Calculated data: density of states near the Fermi level, Fermi velocity and maximum atomic spin moment of 10 crystals that contain palladium. Method: r2SCAN. Program: Quantum ESPRESSO 7.5. Before these calculations, all structures had been relaxed with PBE.

| crystal | structure | DOS within 0.2 eV of the Fermi level (states/eV per atom) | mean Fermi velocity (×10⁵ m/s) | max. spin moment of an atom (μB) |
|---|---|---|---|---|
| Ni3Pd | Cmmm | 1.36 | 2.7 | 0.859 |
| NiPd | P4/mmm | 1.41 | 3.0 | 0.923 |
| CoNi2Pd | P4/mmm | 0.93 | 3.6 | 2.169 |
| Fe2CoPd | P4/mmm | 0.38 | 5.3 | 3.273 |
| FeCo2Pd | P4mm | 0.76 | 3.5 | 3.281 |
| FeCoNiPd | Pmmm | 0.59 | 3.9 | 3.341 |
| Mn2CoPd | P4/mmm | 0.40 | 5.0 | 3.798 |
| MnCoPd | P3m1 | 0.75 | 4.2 | 3.897 |
| MnFeNiPd | Pmmm | 0.48 | 4.9 | 3.964 |
| MnFePd2 | P4/mmm | 0.53 | 4.7 | 4.154 |

There is a tendency here. Crystals with a higher density of states near the Fermi level usually have a lower Fermi velocity. An example that breaks the trend is NiPd, whose density of states near the Fermi level of 1.41 states/eV per atom is higher than the 1.36 states/eV per atom of Ni3Pd, but whose Fermi velocity of 3.0 ×10⁵ m/s is higher than the 2.7 ×10⁵ m/s of Ni3Pd. Crystals that contain iron number 5. On average their density of states near the Fermi level is 0.55 states/eV per atom. For the remaining crystals it is 0.97 states/eV per atom.